Crystals that contain aluminium: mean nearest-neighbour distance and band gap

The table lists the mean nearest-neighbour distance and band gap of 10 crystals that contain aluminium, calculated with vdW-DF3-opt2 in Quantum ESPRESSO.

| crystal | structure | mean nearest-neighbour distance (Å) | band gap (eV) |
|---|---|---|---|
| AlB2 | P6/mmm | 1.9525 | 0.00 |
| Ti3Al2W | P4/mmm | 2.7341 | 0.00 |
| Al3Ga2InP6 | P3m1 | 2.3891 | 1.00 |
| Al3Ga2InSb6 | P3m1 | 2.6901 | 0.00 |
| Al3Ga2InAs6 | P3m1 | 2.4878 | 0.17 |
| AlAgS2 | P3m1 | 2.4121 | 1.68 |
| AlNi | CsCl type | 2.4885 | 0.00 |
| AlSbO3 | R3m | 1.9086 | 2.94 |
| Al3Ga2InN6 | P3m1 | 1.9309 | 1.25 |
| Zn2AlCu5 | I4/mmm | 2.5586 | 0.00 |

Where the mean nearest-neighbour distance is larger, the band gap is usually smaller. The trend does not hold for Al3Ga2InAs6 compared with AlB2. With a mean nearest-neighbour distance of 2.4878 Å against 1.9525 Å, Al3Ga2InAs6 still has the larger band gap, 0.17 eV against 0.00 eV. AlB2 and Al3Ga2InN6 are close in mean nearest-neighbour distance, at 1.9525 Å and 1.9309 Å, yet their band gap differs markedly, 0.00 eV for AlB2 and 1.25 eV for Al3Ga2InN6.